For 19 crystals that contain barium, the table gives minimum direct gap, effective electron mass and mean nearest-neighbour distance. The values come from PBE calculations that I run in VASP. The column with the mean atomic mass needs no calculation beyond the formula.

```
crystal	structure	minimum direct gap (eV)	mean atomic mass (u)	electron mass (mₑ)	mean nearest-neighbour distance (Å)
BaSe	rock salt	2.20	108	0.4	3.3425
Ba2SrHf3O9	P-3m1	3.83	69	0.5	2.2599
Ba3Hf2SnO9	P4/mmm	2.62	69	0.4	2.2670
Ba2Sb2O5	P2_1/c	1.83	66	0.6	2.1466
BaSrZrHfO6	F-43m	3.40	59	0.5	2.2598
Ba4Nb2O9	P-3m1	3.10	59	0.8	2.1794
BaSrTiPbO6	Pmm2	1.49	58	0.7	2.1194
Ba3HfTi2O9	Pmm2	2.55	55	0.8	2.1342
BaCaZrHfO6	Pmmm	3.44	54	0.5	2.2491
BaMgZrHfO6	Pmmm	1.94	53	0.4	2.2404
Ba2SrHfTi2O9	Cmmm	2.21	52	0.7	2.1608
Ba2SrZr3O9	Amm2	3.46	52	0.5	2.2466
Ba4Ti5PbO15	P4/mmm	1.94	49	0.6	2.1710
Ba2Ti2SO5	Pmm2	1.75	48	0.6	2.1108
BaTi2SnO6	P4mm	2.03	45	0.9	2.0200
BaSrMg4P4	P-3m1	1.65	45	0.5	2.7451
Ba2SrTi3O9	Cm	2.57	43	1.2	2.0546
BaCaTi2O6	Amm2	2.62	37	0.8	2.0263
BaLiGaF6	P-31c	6.20	36	0.6	2.0263
```

BaTi2SnO6 has the smallest mean nearest-neighbour distance, 2.0200 Å, and BaSe the largest, 3.3425 Å. I see a tendency for the mean nearest-neighbour distance to be smaller in crystals whose effective electron mass is larger.

Ba4Nb2O9 and Ba2Ti2SO5 go against this: Ba4Nb2O9 has the larger effective electron mass (0.8 mₑ against 0.6 mₑ), yet its mean nearest-neighbour distance is larger, 2.1794 Å against 2.1108 Å. Another exception comes from Ba3HfTi2O9 and BaLiGaF6. The effective electron mass of Ba3HfTi2O9 is larger, at 0.8 mₑ compared with 0.6 mₑ for BaLiGaF6, but Ba3HfTi2O9 still shows a mean nearest-neighbour distance of 2.1342 Å, which is larger than the 2.0263 Å of BaLiGaF6.